## Crystals that contain oxygen: net spin moment per atom, density of states near the Fermi level and degree of spin polarisation near the Fermi level

The table below gives the net spin moment per atom, density of states near the Fermi level and degree of spin polarisation near the Fermi level of 12 crystals that contain oxygen. All values were obtained from LDA calculations carried out in SIESTA.

<table>
<tr><th>crystal</th><th>structure</th><th>net moment per atom (μB)</th><th>DOS within 0.2 eV of the Fermi level (states/eV per atom)</th><th>degree of spin polarisation (%)</th></tr>
<tr><td>RuPbO3</td><td>cubic perovskite</td><td>0.1</td><td>0.93</td><td>3.4</td></tr>
<tr><td>CoIrSb2O6</td><td>P4mm</td><td>0.1</td><td>0.55</td><td>26.6</td></tr>
<tr><td>Ba2NbFeO6</td><td>P4/mmm</td><td>0.4</td><td>0.27</td><td>36.7</td></tr>
<tr><td>VO2</td><td>P4_2/mnm</td><td>0.3</td><td>0.62</td><td>45.0</td></tr>
<tr><td>CsTiSeO</td><td>Pmm2</td><td>0.2</td><td>0.63</td><td>48.3</td></tr>
<tr><td>CaFeO2</td><td>P4/mmm</td><td>0.7</td><td>0.43</td><td>54.6</td></tr>
<tr><td>MgCd2NiO4</td><td>P3m1</td><td>0.2</td><td>0.26</td><td>66.4</td></tr>
<tr><td>VPO4</td><td>Cmmm</td><td>0.2</td><td>0.38</td><td>80.3</td></tr>
<tr><td>CdCoO2</td><td>P-4m2</td><td>0.8</td><td>0.64</td><td>81.4</td></tr>
<tr><td>TiVO4</td><td>Cmmm</td><td>0.2</td><td>0.47</td><td>84.7</td></tr>
<tr><td>VPbO2</td><td>R-3m</td><td>0.4</td><td>0.97</td><td>90.0</td></tr>
<tr><td>Li4VO4</td><td>I-4</td><td>0.1</td><td>0.52</td><td>93.0</td></tr>
</table>

At 0.97 states/eV per atom, the density of states near the Fermi level of VPbO2 is the highest in the set. The lowest value, 0.26 states/eV per atom, belongs to MgCd2NiO4. The net spin moment per atom gives no useful indication of the density of states near the Fermi level for the crystals listed here.